Listed below are the minimum direct gap and ionisation energy of 10 films that contain antimony, as obtained from calculations at the LDA level with GPAW. The crystal structures used in these calculations had previously been relaxed with PBE.

| crystal | crystal structure | film | minimum direct gap (eV) | ionisation energy (eV) |
|---|---|---|---|---|
| In2SbP(11-20) | P3m1 | 8.9 Å | 0.9 | 5.2 |
| GaSb(10-10) | wurtzite | 15.2 Å | 0.3 | 4.7 |
| B3SbP2(11-20) | P3m1 | 8.5 Å | 0.4 | 5.0 |
| In3SbP2(11-20) | P3m1 | 8.7 Å | 0.8 | 5.1 |
| InSb(110) | zinc blende | 9.3 Å | 0.6 | 4.8 |
| GaInSb2(11-20) | R3m | 11.4 Å | 0.4 | 4.6 |
| Ga2In2SbAsN2(11-20) | – | 7 Å, Sb at the surface | 0.5 | 4.6 |
| In2SbAs(11-20) | P3m1 | 9.1 Å | 0.8 | 5.1 |
| KSbS2(001) | C2/c | 14.8 Å | 1.3 | 5.0 |
| CdSb(001) | Pbca | 13.1 Å | 0.4 | 4.6 |

Of all entries, KSbS2(001) has the largest minimum direct gap and GaSb(10-10) the smallest minimum direct gap, at 1.3 eV and 0.3 eV respectively. A positive relation between minimum direct gap and ionisation energy is apparent. Crystals whose minimum direct gap is larger generally have a higher ionisation energy, though not in every case. GaInSb2(11-20) and GaSb(10-10) go against this tendency. GaInSb2(11-20) has the larger minimum direct gap of the two (0.4 eV against 0.3 eV). Yet its ionisation energy is lower: 4.6 eV against 4.7 eV. Ga2In2SbAsN2(11-20) and B3SbP2(11-20) likewise do not follow the tendency. Ga2In2SbAsN2(11-20) shows the larger minimum direct gap, 0.5 eV compared with 0.4 eV for B3SbP2(11-20), but its ionisation energy, 4.6 eV, is lower than the 5.0 eV of B3SbP2(11-20). The 3 crystals that contain gallium have a mean minimum direct gap of 0.4 eV, compared with 0.7 eV for the remaining ones.